Calculations with PBEsol in VASP 6.6.1 provided the ionisation energy and minimum direct gap of 16 films with (010) faces, which are summarized in the table below.

| crystal | crystal structure | film | ionisation energy (eV) | minimum direct gap (eV) |
|---|---|---|---|---|
| Al3Ga2InN6(010) | Cm | 14.4 Å | 6.1 | 2.13 |
| ZnCdO2(010) | Cm | 5.1 Å | 5.9 | 1.10 |
| Zr3Si3H2N6F4(010) | – | 7 Å, H at the surface | 5.6 | 2.57 |
| AlInP2(010) | Cm | 8.0 Å | 5.6 | 1.80 |
| Ga3InAs4(010) | Cm | 6.1 Å | 5.3 | 0.84 |
| GaInN2(010) | Pmc2_1 | 5.8 Å | 5.3 | 0.96 |
| ZnHg3Te2Se2(010) | Cm | 4.4 Å | 5.2 | 1.41 |
| LiLa2TaO6(010) | P2_1/c | 5.8 Å | 5.2 | 3.46 |
| CdHg2Te3(010) | – | 14 Å, Te at the surface | 5.0 | 0.57 |
| Ge5Te3S2(010) | Cm | 4.0 Å | 5.0 | 1.36 |
| Al2InSb3(010) | Imm2 | 13.3 Å | 4.7 | 1.12 |
| AlInB2Sb4(010) | Cm | 8.1 Å | 4.7 | 0.40 |
| AlGaInSb3(010) | Imm2 | 8.9 Å | 4.6 | 0.57 |
| In2CuAuO4(010) | C2/m | 8.3 Å | 4.6 | 0.18 |
| AlIn2SbP2(010) | Imm2 | 4.2 Å | 4.5 | 0.91 |
| SnPb2S3(010) | Immm | 8.8 Å | 4.2 | 0.57 |

- There is a general tendency for the ionisation energy to be higher in crystals whose minimum direct gap is larger.
- An exception is found in LiLa2TaO6(010) and ZnCdO2(010). The minimum direct gap is 3.46 eV for LiLa2TaO6(010) and 1.10 eV for ZnCdO2(010), so LiLa2TaO6(010) has the larger minimum direct gap, while its ionisation energy, 5.2 eV, is lower than that of ZnCdO2(010), 5.9 eV.
- Averaged over the 3 crystals that contain nitrogen, the ionisation energy is 5.7 eV. For the remaining crystals the average is 5.0 eV.